### Calculated net spin moment per atom, maximum zone-centre phonon frequency without LO shift, minimum optical phonon frequency and band gap across crystals of space group R3 that contain oxygen

We compute the net spin moment per atom, maximum zone-centre phonon frequency without LO shift, minimum optical phonon frequency and band gap of 7 crystals of space group R3 that contain oxygen with PBE, using the unnamed code, and collect the results in the table.

| crystal | net moment per atom (μB) | max. phonon at Γ, no LO shift (cm⁻¹) | min. optical phonon at Γ (cm⁻¹) | band gap (eV) |
|---|---|---|---|---|
| HfZnFe2O6 | 0.00 | 627 | 110 | 0.82 |
| AlFe2BiO6 | 0.00 | 596 | 110 | 0.58 |
| MnBiO3 | 0.20 | 557 | 82 | 0.32 |
| Zr2FeCuO6 | 0.50 | 611 | 76 | 0.21 |
| Hf2FeCuO6 | 0.50 | 626 | 74 | 0.19 |
| CdCuSn2O6 | 0.10 | 557 | 103 | 0.00 |
| FeCuSn2O6 | 0.50 | 553 | 68 | 0.00 |

- Crystals with a higher minimum optical phonon frequency mostly have a larger band gap as well.
- An exception is CdCuSn2O6, whose minimum optical phonon frequency of 103 cm⁻¹ is higher than that of Zr2FeCuO6 (76 cm⁻¹), while its band gap, 0.00 eV, is smaller than that of Zr2FeCuO6, 0.21 eV.
- Averaged over the 4 crystals that contain copper, the band gap comes to 0.10 eV, against 0.57 eV for the rest.

Measured band gaps are usually larger than those that PBE yields.